**Comparing static permittivity and lattice parameter a across crystals of space group P3m1 that contain phosphorus**

We used VASP with PBEsol to calculate the static permittivity and lattice parameter a of 7 crystals of space group P3m1 that contain phosphorus. The table shows what came out.

```
crystal     static relative permittivity   a (Å)
B2AsP                                9.6  3.2709
B3SbAsP                             10.7  3.4307
AlGa2AsP2                           12.6  3.9018
Al5InP6                             11.0  3.9064
Al3GaAs2P2                          11.8  3.9294
Al2InAsP2                           11.9  4.0035
Mg3AsP                              22.2  4.1986
```

Crystals with a higher static permittivity mostly also have a larger lattice parameter a. AlGa2AsP2 and Al3GaAs2P2 depart from this pattern. The static permittivity is higher for AlGa2AsP2 (12.6) than for Al3GaAs2P2 (11.8), yet the lattice parameter a of AlGa2AsP2, at 3.9018 Å, is smaller than the 3.9294 Å found for Al3GaAs2P2. The static permittivity ranges from 9.6 for B2AsP up to 22.2 for Mg3AsP. It is worth remembering that some of these crystals exist only on paper, and calculations of this kind do not show which ones can be made.